Calculated values of the mean nearest-neighbour distance and heat capacity at 300 K are reported for 8 crystals that contain calcium. All calculations were performed with VASP at the PBEsol level. It is not shown by such calculations that all of these crystals can be produced, and several are known only from theory.

```
crystal     structure  mean nearest-neighbour distance (Å)  isobaric heat capacity at 300 K (J/(K·mol of atoms))
CaMgC2O6          R-3                                 1.48                                                 15.75
CaMgSi2O6         R-3                                 1.86                                                 16.55
CaMo2PbO8         I-4                                 1.90                                                 19.69
CaCdF4         P4/mmm                                 2.34                                                 22.86
SrCaFe4As4       Cmmm                                 2.46                                                 23.71
CaMg2As2        P-3m1                                 2.72                                                 23.56
Ca3PbS4         Pm-3m                                 2.86                                                 23.84
NaCaP           P-62m                                 2.88                                                 23.87
```

Among the crystals listed, NaCaP exhibits the largest mean nearest-neighbour distance, at 2.88 Å, while CaMgC2O6 exhibits the smallest, at 1.48 Å. A broad positive correlation between heat capacity at 300 K and mean nearest-neighbour distance is observed, with a higher heat capacity at 300 K mostly going together with a larger mean nearest-neighbour distance. This tendency is not followed by SrCaFe4As4 and CaMg2As2. Although the heat capacity at 300 K of SrCaFe4As4 is higher (23.71 J/(K·mol of atoms) against 23.56 J/(K·mol of atoms)), its mean nearest-neighbour distance of 2.46 Å is smaller than the 2.72 Å of CaMg2As2.